# Density of states near the Fermi level, work function and mean nearest-neighbour distance for films with (100) faces: calculated values

Below, the density of states near the Fermi level, work function and mean nearest-neighbour distance are listed for 8 films with (100) faces. These values were obtained from calculations with PBE in VASP 6.6.1.

```
crystal,crystal structure,film,DOS within 0.2 eV of the Fermi level (states/eV per atom),work function (eV),mean nearest-neighbour distance (Å)
TiNb(100),Cmmm,4.9 Å,1.5,3.516,2.74
NbMo(100),Cmmm,8.1 Å,1.1,3.729,2.68
LaCu2Sn2(100),P4/nmm,9.0 Å,0.6,4.014,2.73
TiCuGe(100),Cmcm,3.8 Å,0.7,4.181,2.56
CoRuSi2(100),–,"9 Å, Ru at the surface",0.5,4.402,2.32
WMoSi4(100),C2/m,15.8 Å,0.3,4.488,2.58
CoNiSi2(100),P2_1,8.9 Å,0.6,4.934,2.27
NbWO4(100),Cmmm,3.5 Å,0.6,5.957,1.96
```

The work function is largest for NbWO4(100) (5.957 eV) and smallest for TiNb(100) (3.516 eV). The mean nearest-neighbour distance and the work function broadly run in opposite directions: the crystals with a larger mean nearest-neighbour distance mostly have a smaller work function. This does not hold for LaCu2Sn2(100) and NbMo(100). The mean nearest-neighbour distance of LaCu2Sn2(100) is larger (2.73 Å against 2.68 Å), but its work function is larger, at 4.014 eV against 3.729 eV.